Volume per atom, density, band gap and formation energy for a set of crystals of space group I4/mmm that contain selenium

This table contains calculated values of volume per atom, density, band gap and formation energy for 6 crystals of space group I4/mmm that contain selenium. All calculations were done in VASP 6.6.1 using r2SCAN.

```
crystal   volume per atom (Å³)  density (g/cm³)  band gap (eV)  formation energy (eV/atom)
K6SeS2                  35.151             1.98          2.651                     -1.2719
Cd3Te2Se                26.691             6.96          0.000                     -0.4577
Li6SeS2                 16.102             2.12          3.626                     -1.5090
Na6SeS2                 23.869             2.17          2.898                     -1.2786
Sn5Te4Se                31.337             6.27          0.000                     -0.2782
GeSn3Se4                26.003             5.94          0.000                     -0.3171
```

A higher formation energy usually goes together with a smaller band gap in this table. The mean band gap is 3.058 eV for the 3 crystals that contain sulfur and 0.000 eV for all other crystals in the table. In the series Li6SeS2 3.626 eV, Na6SeS2 2.898 eV, K6SeS2 2.651 eV, one element is replaced by the next one down its group, and the band gap decreases at every step.